The table lists the maximum zone-centre phonon frequency without LO shift and volume per atom of 13 crystals of space group Pm, calculated with PET-OMAD-S in UPET.

<table>
<tr><th>crystal</th><th>max. phonon at Γ, no LO shift (cm⁻¹)</th><th>volume per atom (Å³)</th></tr>
<tr><td>Ta3Nb5N8</td><td>661.65</td><td>10.4</td></tr>
<tr><td>HfGe5N8</td><td>940.16</td><td>13.1</td></tr>
<tr><td>Ta3VO10</td><td>932.23</td><td>13.3</td></tr>
<tr><td>HfWO5</td><td>889.32</td><td>13.6</td></tr>
<tr><td>Ti3WSi4</td><td>461.26</td><td>14.2</td></tr>
<tr><td>HfTi2MoSi8</td><td>444.33</td><td>14.3</td></tr>
<tr><td>Pd2Pt2Si3Ge</td><td>386.27</td><td>15.0</td></tr>
<tr><td>Si3Ge2SnC2</td><td>864.93</td><td>15.7</td></tr>
<tr><td>SbP3</td><td>384.56</td><td>20.2</td></tr>
<tr><td>Zn3HgS4</td><td>337.98</td><td>20.6</td></tr>
<tr><td>Si3Sn4C</td><td>770.48</td><td>21.4</td></tr>
<tr><td>Si5Ge6Sn</td><td>394.25</td><td>22.3</td></tr>
<tr><td>Zn3HgTeSe2S</td><td>266.93</td><td>24.4</td></tr>
</table>

In most cases, the maximum zone-centre phonon frequency without LO shift is lower where the volume per atom is larger. Compared with Pd2Pt2Si3Ge, Si3Sn4C has a larger volume per atom, 21.4 Å³ against 15.0 Å³, and nevertheless a higher maximum zone-centre phonon frequency without LO shift, 770.48 cm⁻¹ against 386.27 cm⁻¹. Zn3HgTeSe2S has the largest volume per atom in the table at 24.4 Å³, while Ta3Nb5N8 has the smallest at 10.4 Å³. A mean volume per atom of 13.7 Å³ is found for the 3 crystals that contain hafnium, against 17.8 Å³ for all others.